**Calculated volume per atom and band gap of crystals that contain selenium**

For 12 crystals that contain selenium, the volume per atom and band gap come from calculations with PBE in GPAW. The table collects them. PBE usually gives band gaps that are smaller than measured values.

| crystal | volume per atom (Å³) | band gap (eV) |
|---|---|---|
| OsSe2 (Pa-3) | 18.027 | 0.000 |
| Zn4SeS3 (P-43m) | 20.928 | 1.738 |
| Ge4SeS3 (Pm) | 21.535 | 0.302 |
| Li4Ge2Se5S (P1) | 23.733 | 1.645 |
| CdCu2SnSe4 (I-42m) | 25.394 | 0.000 |
| GeSn2Se3 (P-3m1) | 25.888 | 0.000 |
| GaInSe2 (I4/mcm) | 26.733 | 0.000 |
| GaInTeSe (P4_2/mcm) | 28.854 | 0.000 |
| Cs2Zn3SeN2 (P6/mmm) | 30.867 | 0.347 |
| K4SeS4 (P-43m) | 31.167 | 1.395 |
| Tl5AgSe3 (P-62m) | 32.316 | 0.000 |
| Na3CaBiSe4 (P-43m) | 32.638 | 1.885 |

Across these crystals, the band gap says little about the volume per atom. Na3CaBiSe4 has the largest volume per atom in the table, 32.638 Å³. OsSe2 has the smallest, 18.027 Å³.